## Calculated minimum direct gaps for crystals that contain boron

We calculated the minimum direct gaps of 13 crystals that contain boron. The method was PBE+D3(BJ). The program was SIESTA 5.4.2. The results are collected in the table below. The average atomic mass is given for reference. It follows from the formula of each crystal.

```
crystal    structure  mean atomic mass (u)  minimum direct gap (eV)
InBSbP           R3m                 69.59                      0.8
BSb      zinc blende                 66.28                      3.0
InBAsP           R3m                 57.88                      0.2
AlBAs2        Pmn2_1                 46.91                      0.6
BAs      zinc blende                 42.87                      3.4
GaBP2          P-4m2                 35.62                      0.7
GaB2P3        Cmc2_1                 30.71                      0.5
BP       zinc blende                 20.89                      3.4
NaBF4           Cmcm                 18.30                      8.4
BPO4             I-4                 17.63                      8.2
AlB5N6         P-62m                 13.76                      3.3
AlB7N8          Cmm2                 13.42                      4.0
BN       zinc blende                 12.41                      8.9
```

A pattern appears when we sort by minimum direct gap. As the minimum direct gap becomes larger, the mean atomic mass mostly becomes lower. Some crystals may break the pattern. Not every crystal follows this trend. Compare BSb with GaB2P3. BSb has the larger minimum direct gap of the two, 3.0 eV against 0.5 eV. Yet its mean atomic mass is higher, 66.28 u against 30.71 u. Likewise, InBSbP and InBAsP do not fit the tendency. The minimum direct gap of InBSbP, 0.8 eV, is larger than the 0.2 eV of InBAsP. Even so, InBSbP has the higher mean atomic mass. Its value is 69.59 u, while InBAsP has 57.88 u. Which crystal has the largest minimum direct gap? The answer is BN, with 8.9 eV. The smallest minimum direct gap is found for InBAsP, with 0.2 eV.